Using VASP 6.6.1 at the LAK level, the density and mean nearest-neighbour distance were worked out for 14 crystals that contain arsenic, as the table shows. Unlike the other columns, the mean atomic mass required no calculation beyond the formula.

```
crystal,structure,density (g/cm³),mean nearest-neighbour distance (Å),mean atomic mass (u)
CoAuAs2,P-3m1,9.6,2.50,101
TaWMoAs3,R3,11.2,2.59,114
Al3SbAs2,I-4m2,3.8,2.54,59
In4As3P,Cm,5.1,2.64,89
ScAs,rock salt,4.7,2.77,60
Ga2AsP,P-4m2,4.5,2.43,61
In5AsP4,I-4m2,4.7,2.60,77
Si3As4,I-43d,4.1,2.41,55
In4SbAsP2,P-42m,5.0,2.66,90
In2AsN,P3m1,5.9,2.33,80
Al2GaAs3,P3m1,4.1,2.48,58
Al4Sb3As,P-43m,3.9,2.60,69
BAs,wurtzite,5.1,2.09,43
BaCaMg4As4,P2/m,3.7,2.77,57
```

The highest density belonged to TaWMoAs3 (11.2 g/cm³), the lowest to BaCaMg4As4 (3.7 g/cm³). Where the density was higher, the mean atomic mass was usually higher too. One exception was BAs compared with Al4Sb3As. Its density was higher, at 5.1 g/cm³ versus 3.9 g/cm³, but its mean atomic mass, at 43 u, was lower than the 69 u of Al4Sb3As. At first sight Al4Sb3As might have been expected to be the denser material, since its atoms were heavier. Each of them, however, occupied 28.845 Å³ against 14.074 Å³ in BAs. With density equal to mean atomic mass over volume per atom, that tipped the balance toward BAs. Similar densities did not mean similar mean atomic masses: In4SbAsP2 and BAs had 5.0 g/cm³ and 5.1 g/cm³, but 90 u and 43 u.